Computed shear modulus, elastic constant C12 and Poisson's ratio of crystals of space group I-42d

Below are the shear modulus, elastic constant C12 and Poisson's ratio of 14 crystals of space group I-42d, all calculated with PET-OMat-S using UPET.

```
crystal	shear modulus (GPa)	C12 (GPa)	Poisson's ratio
Si2PbN4	80.5	121	0.299
BeGeAs2	48.9	45	0.206
ZnSiAs2	44.3	45	0.228
ZnGeAs2	37.8	40	0.230
GaCuS2	35.3	61	0.298
MgGeP2	33.3	46	0.276
MgSiP2	33.2	49	0.295
In2AsP	28.9	40	0.267
ZnSnAs2	27.6	39	0.270
LiAlS2	24.1	29	0.276
Zn2TeSe	23.6	38	0.289
AlGaBi2	20.9	26	0.253
GaAgTe2	15.8	34	0.325
NaGaS2	13.7	26	0.327
```

The highest shear modulus in the table belongs to Si2PbN4 (80.5 GPa), the lowest to NaGaS2 (13.7 GPa). Where the elastic constant C12 is higher, the shear modulus is mostly higher too. GaCuS2 does not follow this: its elastic constant C12 is higher than that of BeGeAs2 (61 GPa against 45 GPa), yet its shear modulus is lower (35.3 GPa against 48.9 GPa). Comparing MgSiP2 with ZnGeAs2 gives another exception, since for MgSiP2 a higher elastic constant C12 (49 GPa against 40 GPa) comes together with a shear modulus that is lower (33.2 GPa against 37.8 GPa).